### Band gaps of crystals of three elements

The table below lists the band gaps of 14 crystals of three elements, which I calculated with PBEsol+D3(BJ) in GPAW 26.7.0. All structures had been relaxed with r2SCAN first, and the calculations here were done on those. The mean atomic mass was not a result of the calculations but followed from the formula.

```
crystal,structure,mean atomic mass (u),band gap (eV)
SrGaSn,P6_3/mmc,92.0,0.00
InCuO,P4_322,64.8,0.00
SrHg2As2,P-3m1,127.7,0.00
AuSn2Sb2,C222,135.6,0.00
CuGe2As3,Cc,72.3,0.00
Cu2GeTe3,Imm2,97.1,0.00
Ga5InN6,P3m1,45.6,0.80
NaZnP,P4/nmm,39.8,0.82
GeSn3O8,Immm,46.4,0.97
ZnGeP2,I-42d,50.0,1.17
MgZn3O4,Pm,35.6,1.23
LiAlO2,R3m,16.5,1.95
Ba2CdS3,Pnma,80.5,2.01
ZnAl2O4,spinel,26.2,4.00
```

I split the table into the 4 crystals that contain zinc and the remainder. The mean band gap was 1.80 eV for the first group and 0.57 eV for the second. The mean atomic mass and the band gap tended to move in opposite directions: where the mean atomic mass was higher, the band gap was mostly smaller. This did not hold for Ba2CdS3 compared with Ga5InN6. With a higher mean atomic mass of 80.5 u against 45.6 u, Ba2CdS3 still had a larger band gap, 2.01 eV against 0.80 eV.